Computed refractive index and band gap of crystals that contain bromine

The table lists refractive index and band gap for 10 crystals that contain bromine. All values were calculated with r2SCAN+D3(BJ) in the unnamed plane-wave code.

```
crystal	long-wavelength refractive index	band gap (eV)
Ag4BrCl3 (P-43m)	1.9	1.588
BeBr2 (Ibam)	1.7	5.955
Ag4Br3Cl (P-43m)	2.0	1.532
Be2I3Br (Cm)	1.8	4.589
AgBr (zinc blende)	2.0	1.509
ScBr2Cl (Pm)	1.9	2.781
LaBr2Cl (Pm)	2.0	3.753
LaScBr4Cl2 (Pm)	2.0	2.668
Be2IBr3 (Cm)	1.8	5.424
BeIBr (Ima2)	1.8	4.974
```

BeBr2 has the largest band gap in the table, at 5.955 eV. AgBr has the smallest, at 1.509 eV. The band gap and the refractive index tend to move in opposite directions. LaBr2Cl and Ag4BrCl3 go against the tendency. The band gap is larger for LaBr2Cl, at 3.753 eV against 1.588 eV. Its refractive index is still higher, at 2.0 against 1.9. The mean band gap is 5.236 eV among the 4 crystals that contain beryllium. It is 2.305 eV among the others.